# Values of mean nearest-neighbour distance, band gap and formation energy for crystals of space group Pm that contain sulfur

Below are 6 crystals of space group Pm that contain sulfur. Their mean nearest-neighbour distance, band gap and formation energy come from calculations with PBE+D3(BJ), run in the unnamed plane-wave code.

| crystal | mean nearest-neighbour distance (Å) | band gap (eV) | formation energy (eV/atom) |
|---|---|---|---|
| NbWMo2S8 | 2.404 | 0.00 | −1.04 |
| WMoS4 | 2.402 | 0.83 | −0.99 |
| Al8Se5S3 | 2.375 | 1.19 | −0.75 |
| TaSnSe2S2 | 2.532 | 0.00 | −0.67 |
| Ga8Se5S3 | 2.401 | 1.10 | −0.62 |
| In8Se5S3 | 2.592 | 0.52 | −0.52 |

The band gap falls steadily along Al8Se5S3 1.19 eV, Ga8Se5S3 1.10 eV, In8Se5S3 0.52 eV. Each step replaces one element by the next one down its group. Compare the columns for band gap and mean nearest-neighbour distance. Where the band gap is larger, the mean nearest-neighbour distance is mostly smaller. In8Se5S3 and NbWMo2S8 go against this tendency. In8Se5S3 has the larger band gap of the two (0.52 eV and 0.00 eV), but its mean nearest-neighbour distance of 2.592 Å is larger than that of NbWMo2S8, which is 2.404 Å.